### Poisson's ratio, maximum atomic spin moment and Debye temperature of crystals that contain iron

For 13 crystals that contain iron, we calculated Poisson's ratio, maximum atomic spin moment and Debye temperature with PBEsol in the unnamed code. The results are in the table.

```
crystal	Poisson's ratio	max. spin moment of an atom (μB)	elastic Debye temperature (K)
FeH4Cl2O2 (C2/m)	0.33	3.28	273.48
FeCo3Ge (Cmcm)	0.32	2.69	468.05
Sc2Zn4FeGe2 (I4/mmm)	0.28	2.14	369.10
Fe2NiPt5 (I4/mmm)	0.32	3.20	340.61
FeCoNi4Pt3 (Cm)	0.31	2.87	392.93
InFeCo2 (Heusler)	0.33	2.84	389.62
FeSb3 (Im-3)	0.28	0.90	292.84
ZnFe2Co4Si (P4/nmm)	0.30	2.74	521.99
FeGe2 (P4/mmm)	0.25	0.17	445.17
TiFePb2O6 (P4/mmm)	0.28	2.49	470.77
Fe2SiGe3 (I4mm)	0.24	0.15	494.99
FeCo8Ni3 (P-31m)	0.30	2.42	525.78
ThAl8Fe4 (I4/mmm)	0.22	1.38	538.41
```

The mean Poisson's ratio is 0.31 for the 5 crystals that contain cobalt and 0.28 for the rest. In most cases, the crystal with the higher Poisson's ratio also has the larger maximum atomic spin moment. InFeCo2 is an exception. Its Poisson's ratio is higher than that of Fe2NiPt5 (0.33 against 0.32), but its maximum atomic spin moment is smaller (2.84 μB against 3.20 μB).